The volume per atom and density of states near the Fermi level of crystals of space group I4/mmm that contain gold

This table holds calculated volume per atom and density of states near the Fermi level for 10 crystals of space group I4/mmm that contain gold. The method was r2SCAN, run in the unnamed plane-wave code.

```
crystal     volume per atom (Å³)  DOS within 0.2 eV of the Fermi level (states/eV per atom)
Zr2Au                     21.135                                                       0.45
NbAu2                     17.460                                                       0.64
AuPt3                     15.799                                                       1.33
V8Au                      13.652                                                       0.96
Ta8Au                     17.891                                                       0.71
HfAu2                     18.346                                                       0.47
AlCu5Au2                  13.330                                                       0.28
InAu4Sn2Sb                23.007                                                       0.41
Ag8Au                     17.302                                                       0.25
Nb8Au                     17.932                                                       0.84
```

The density of states near the Fermi level is highest for AuPt3 and lowest for Ag8Au. The values are 1.33 states/eV per atom and 0.25 states/eV per atom. Here the volume per atom does not follow the density of states near the Fermi level in any clear pattern.